**Summary of surface energy, ionisation energy and minimum direct gap across films that contain zinc**

Below are surface energy, ionisation energy and minimum direct gap of 13 films that contain zinc. All values come from PBEsol calculations run in the unnamed plane-wave code.

```json
[
  {"crystal": "ZnAlNO(100)", "crystal structure": "Pca2_1", "film": "11.0 Å", "surface energy (J/m²)": 1.630, "ionisation energy (eV)": 5.6, "minimum direct gap (eV)": 1.8},
  {"crystal": "SrCaZn4P4(010)", "crystal structure": "C2/m", "film": "6.0 Å", "surface energy (J/m²)": 0.854, "ionisation energy (eV)": 4.1, "minimum direct gap (eV)": 0.8},
  {"crystal": "Zn2GeSnAs4(100)", "crystal structure": "I-4", "film": "14.4 Å", "surface energy (J/m²)": 0.829, "ionisation energy (eV)": 5.0, "minimum direct gap (eV)": 0.5},
  {"crystal": "ZnO(100)", "crystal structure": "P4_2/mnm", "film": "11.0 Å", "surface energy (J/m²)": 0.680, "ionisation energy (eV)": 5.7, "minimum direct gap (eV)": 1.0},
  {"crystal": "MgZn2CdS4(11-20)", "crystal structure": "P3m1", "film": "9.8 Å", "surface energy (J/m²)": 0.455, "ionisation energy (eV)": 6.0, "minimum direct gap (eV)": 2.3},
  {"crystal": "ZnInAsTe(11-20)", "crystal structure": "R3m", "film": "8.6 Å", "surface energy (J/m²)": 0.439, "ionisation energy (eV)": 5.1, "minimum direct gap (eV)": 1.1},
  {"crystal": "K4ZnP2(11-20)", "crystal structure": "R-3m", "film": "8.4 Å", "surface energy (J/m²)": 0.341, "ionisation energy (eV)": 2.8, "minimum direct gap (eV)": 0.4},
  {"crystal": "ZnTe(110)", "crystal structure": "zinc blende", "film": "15.0 Å", "surface energy (J/m²)": 0.337, "ionisation energy (eV)": 5.1, "minimum direct gap (eV)": 1.6},
  {"crystal": "MgZn4Se4S(11-20)", "crystal structure": "R3m", "film": "4.0 Å", "surface energy (J/m²)": 0.335, "ionisation energy (eV)": 5.9, "minimum direct gap (eV)": 2.5},
  {"crystal": "Zn4CdTeSe4(11-20)", "crystal structure": "R3m", "film": "6.1 Å", "surface energy (J/m²)": 0.327, "ionisation energy (eV)": 5.6, "minimum direct gap (eV)": 1.8},
  {"crystal": "Zn5Te2Se2S(11-20)", "crystal structure": "R3m", "film": "4.1 Å", "surface energy (J/m²)": 0.266, "ionisation energy (eV)": 5.6, "minimum direct gap (eV)": 2.5},
  {"crystal": "Zn2CdHg2Te5(010)", "crystal structure": "Imm2", "film": "6.7 Å", "surface energy (J/m²)": 0.264, "ionisation energy (eV)": 5.0, "minimum direct gap (eV)": 1.0},
  {"crystal": "ZnHgSeS(11-20)", "crystal structure": "R3m", "film": "4.1 Å", "surface energy (J/m²)": 0.253, "ionisation energy (eV)": 5.7, "minimum direct gap (eV)": 1.7}
]
```

Crystals with a larger minimum direct gap mostly have a higher ionisation energy. ZnAlNO(100) and ZnO(100) run against this: ZnAlNO(100) has the larger minimum direct gap (1.8 eV against 1.0 eV), yet its ionisation energy is lower, 5.6 eV against 5.7 eV. The 4 crystals that contain sulfur have a mean minimum direct gap of 2.2 eV. The others average 1.1 eV.